Listed below are the mean nearest-neighbour distance and surface energy of 16 films with (110) faces, each of them calculated at the SevenNet-0 level with SevenNet.

| crystal | crystal structure | film | mean nearest-neighbour distance (Å) | surface energy (J/m²) |
|---|---|---|---|---|
| HgCdTe2(110) | Pmc2_1 | 4.0 Å | 2.79 | 0.085 |
| SnPb3Te3Se(110) | P4/mmm | 12.9 Å | 3.03 | 0.110 |
| InBi(110) | zinc blende | 14.5 Å | 2.92 | 0.297 |
| In4Au(110) | Ccce | 8.6 Å | 2.80 | 0.359 |
| TiMoSi2Ge2(110) | F222 | 4.2 Å | 2.54 | 0.916 |
| Nb5CN4(110) | I4/m | 19.7 Å | 2.13 | 1.002 |
| MnGa(110) | P4/mmm | 9.6 Å | 2.63 | 1.317 |
| AlNiCu2(110) | F-43m | 4.0 Å | 2.46 | 1.454 |
| Mn2ZnNi(110) | P4/mmm | 4.1 Å | 2.43 | 1.479 |
| MnRh(110) | CsCl type | 8.5 Å | 2.58 | 1.534 |
| MnFe3NiPt(110) | P4mm | 7.2 Å | 2.41 | 1.620 |
| MnCo2Si(110) | Heusler | 7.9 Å | 2.37 | 1.762 |
| CrFeCoGe(110) | F-43m | 4.0 Å | 2.41 | 1.896 |
| FeCo(110) | CsCl type | 8.0 Å | 2.43 | 1.956 |
| FeCo4(110) | I4/mmm | 7.1 Å | 2.42 | 2.282 |
| CrB(110) | I4_1/amd | 4.1 Å | 1.91 | 3.583 |

Within this set, SnPb3Te3Se(110) has the largest mean nearest-neighbour distance, at 3.03 Å, whereas CrB(110) has the smallest mean nearest-neighbour distance, at 1.91 Å. The surface energy and the mean nearest-neighbour distance tend to run in opposite directions here: a higher surface energy usually goes together with a smaller mean nearest-neighbour distance.

FeCo(110) runs against this tendency: its surface energy of 1.956 J/m² is higher than that of Nb5CN4(110) (1.002 J/m²), yet its mean nearest-neighbour distance, 2.43 Å, is larger than the 2.13 Å found for Nb5CN4(110). A further exception is found for FeCo4(110) and MnCo2Si(110). Of the two, FeCo4(110) has the higher surface energy (2.282 J/m² against 1.762 J/m²), yet its mean nearest-neighbour distance of 2.42 Å is larger than the 2.37 Å of MnCo2Si(110).